Calculated density of states near the Fermi level, mean nearest-neighbour distance, net spin moment per atom and layer spacing for sheets that contain iron

The density of states near the Fermi level, mean nearest-neighbour distance, net spin moment per atom and layer spacing of 9 sheets that contain iron were computed in VASP at the rev-vdW-DF2 level and are listed here.

```
crystal                       form  DOS within 0.2 eV of the Fermi level (states/eV per atom)  mean nearest-neighbour distance (Å)  net moment per atom (μB)  layer spacing (Å)
FeBiSbTe4                 2 layers                                                       0.75                                2.931                       0.5             13.588
FeI2                      4 layers                                                       1.11                                2.803                       1.3              6.724
FeBr2      turned 180°, Br over Br                                                       0.94                                2.601                       1.3              6.763
MnFeTe2                   2 layers                                                       0.55                                2.572                       0.9              6.460
FeCl2                     3 layers                                                       0.80                                2.450                       1.3              5.898
Fe2PBr                    2 layers                                                       0.71                                2.349                       1.1              5.813
Fe2PCl                    2 layers                                                       0.68                                2.317                       1.1              5.683
Ga2FeS4                   2 layers                                                       0.61                                2.288                       0.5             12.247
FeClO                     2 layers                                                       1.04                                2.049                       1.3              7.828
```

The density of states near the Fermi level ranges from 0.55 states/eV per atom for MnFeTe2 to 1.11 states/eV per atom for FeI2. Crystals with a larger net spin moment per atom mostly have a higher density of states near the Fermi level as well. Compare Fe2PCl with FeBiSbTe4: the net spin moment per atom is 1.1 μB against 0.5 μB, while the density of states near the Fermi level is 0.68 states/eV per atom against 0.75 states/eV per atom, so Fe2PCl has the lower density of states near the Fermi level despite the larger net spin moment per atom.